Crystals of space group I-4: volume per atom, minimum direct gap and formation energy from calculation

GPAW 26.7.0 calculations at the WC level supplied the volume per atom, minimum direct gap and formation energy of the 10 crystals of space group I-4 collected here.

```
crystal	volume per atom (Å³)	minimum direct gap (eV)	formation energy (eV/atom)
BeCdSi2As4	21.231	1.15	-0.12
Be2GeSnAs4	20.861	0.83	-0.16
Ga4Sb2AsP	24.920	0.41	-0.22
Al4Sb2AsP	25.091	1.14	-0.31
AlCu2BSe4	18.977	1.34	-0.36
CaIn2Te4	34.541	1.31	-0.57
LiIn2AgS4	23.227	1.19	-0.69
BSbO4	13.236	3.18	-1.66
BAsO4	11.647	4.89	-1.70
BPO4	10.742	7.54	-2.34
```

Across the table, minimum direct gaps run from 0.41 eV for Ga4Sb2AsP to 7.54 eV for BPO4. Where the formation energy is higher, the minimum direct gap is usually smaller.

The rule does not hold for every pair. BeCdSi2As4 has a higher formation energy than Ga4Sb2AsP (−0.12 eV/atom against −0.22 eV/atom), yet a larger minimum direct gap (1.15 eV against 0.41 eV). Down a group, the minimum direct gap declines at each step in this series: BPO4 7.54 eV, BAsO4 4.89 eV, BSbO4 3.18 eV. Splitting the table helps: the 3 entries that contain oxygen average 5.20 eV in minimum direct gap, the remaining ones 1.05 eV.